Below are 13 crystals of three elements. Their mean nearest-neighbour distance, density and formation energy were calculated using SevenNet-0+D3(BJ) as implemented in SevenNet 0.13.0. The mean atomic mass is not a calculated result but follows from the formula.

```json
[
  {"crystal": "SnSiO4 (F-43m)", "mean atomic mass (u)": 35.13, "mean nearest-neighbour distance (Å)": 1.667, "density (g/cm³)": 2.57, "formation energy (eV/atom)": -2.0250},
  {"crystal": "Al3As2P (I-4m2)", "mean atomic mass (u)": 43.63, "mean nearest-neighbour distance (Å)": 2.409, "density (g/cm³)": 3.31, "formation energy (eV/atom)": -0.4834},
  {"crystal": "Mg2SiO4 (Pbam)", "mean atomic mass (u)": 20.10, "mean nearest-neighbour distance (Å)": 1.871, "density (g/cm³)": 3.79, "formation energy (eV/atom)": -2.8114},
  {"crystal": "GaAlN2 (Cm)", "mean atomic mass (u)": 31.18, "mean nearest-neighbour distance (Å)": 1.906, "density (g/cm³)": 4.74, "formation energy (eV/atom)": -1.0878},
  {"crystal": "SrTiO3 (I4/mcm)", "mean atomic mass (u)": 36.70, "mean nearest-neighbour distance (Å)": 2.099, "density (g/cm³)": 5.08, "formation energy (eV/atom)": -3.2789},
  {"crystal": "GaInSe2 (R3m)", "mean atomic mass (u)": 85.62, "mean nearest-neighbour distance (Å)": 2.567, "density (g/cm³)": 5.21, "formation energy (eV/atom)": -0.5160},
  {"crystal": "ZrHfS4 (Pmmn)", "mean atomic mass (u)": 66.33, "mean nearest-neighbour distance (Å)": 2.562, "density (g/cm³)": 5.49, "formation energy (eV/atom)": -1.5481},
  {"crystal": "Zr3SiO8 (P-4m2)", "mean atomic mass (u)": 35.81, "mean nearest-neighbour distance (Å)": 2.010, "density (g/cm³)": 5.52, "formation energy (eV/atom)": -2.9640},
  {"crystal": "Zn6Te5Se (C2)", "mean atomic mass (u)": 92.44, "mean nearest-neighbour distance (Å)": 2.567, "density (g/cm³)": 5.64, "formation energy (eV/atom)": -0.4353},
  {"crystal": "La3YO6 (P3m1)", "mean atomic mass (u)": 60.16, "mean nearest-neighbour distance (Å)": 2.375, "density (g/cm³)": 6.42, "formation energy (eV/atom)": -3.5534},
  {"crystal": "Al3BiO6 (R3)", "mean atomic mass (u)": 38.59, "mean nearest-neighbour distance (Å)": 1.924, "density (g/cm³)": 6.46, "formation energy (eV/atom)": -2.5702},
  {"crystal": "ZrHfSe4 (I4_1/a)", "mean atomic mass (u)": 97.60, "mean nearest-neighbour distance (Å)": 2.700, "density (g/cm³)": 7.04, "formation energy (eV/atom)": -1.2065},
  {"crystal": "MoTeSe (R3m)", "mean atomic mass (u)": 100.84, "mean nearest-neighbour distance (Å)": 2.603, "density (g/cm³)": 7.48, "formation energy (eV/atom)": -0.5099}
]
```

MoTeSe has the highest density in the table (7.48 g/cm³), and SnSiO4 the lowest density (2.57 g/cm³). Crystals with a higher density tend to have a higher mean atomic mass as well.

The tendency does not hold for Al3BiO6 against GaInSe2: the density is higher for Al3BiO6 (6.46 g/cm³ against 5.21 g/cm³), whereas its mean atomic mass is lower (38.59 u against 85.62 u). GaInSe2 is less dense than Al3BiO6 despite its heavier atoms, because they take up more room (27.27 Å³ per atom against 9.92 Å³). The tendency also fails for Zr3SiO8 and Al3As2P, where Zr3SiO8 has the higher density, at 5.52 g/cm³ against 3.31 g/cm³, while its mean atomic mass of 35.81 u is lower than the 43.63 u of Al3As2P. With a volume per atom of 21.87 Å³ against 10.78 Å³ for Zr3SiO8, Al3As2P ends up less dense even though its atoms are heavier. The mean density is 3.96 g/cm³ for the 3 crystals that contain silicon and 5.69 g/cm³ for the others.